Using Quantum ESPRESSO at the AM05 level, I obtained the band gaps for 11 crystals of space group Imm2, as tabulated below. The geometries come from an earlier relaxation with r2SCAN, not from the method used for the properties. The column of mean atomic masses reflects only the composition given by each formula, not the calculations.

```
crystal    mean atomic mass (u)  band gap (eV)
P3N5                       20.4          2.593
CaGe6N8                    39.2          2.943
SrGe6N8                    42.4          2.958
BaGe6N8                    45.7          2.925
Ge3C2                      48.4          0.000
Cu2GeS3                    49.3          0.000
TaVN2                      65.0          0.000
Ga3As2P                    65.0          0.815
GaIn2SbP2                  80.5          0.223
Bi3N5                      87.1          0.000
Hg5TeSeS3                 130.6          0.000
```

As a rule, though not without exceptions, the crystals with a larger band gap are those whose mean atomic mass is lower. Compare GaIn2SbP2 and Ge3C2. The band gap of GaIn2SbP2 is larger (0.223 eV against 0.000 eV), but its mean atomic mass is higher (80.5 u against 48.4 u), contrary to the tendency.

I find another exception in SrGe6N8 and P3N5. With 2.958 eV against 2.593 eV, SrGe6N8 has the larger band gap, but its mean atomic mass is higher than that of P3N5, at 42.4 u compared with 20.4 u. Down the group, the band gap follows no single direction: CaGe6N8 2.943 eV, SrGe6N8 2.958 eV, BaGe6N8 2.925 eV. The mean band gap is 1.903 eV for the 6 crystals that contain nitrogen and 0.208 eV for those that do not.

With AM05, calculated band gaps generally come out below the measured ones.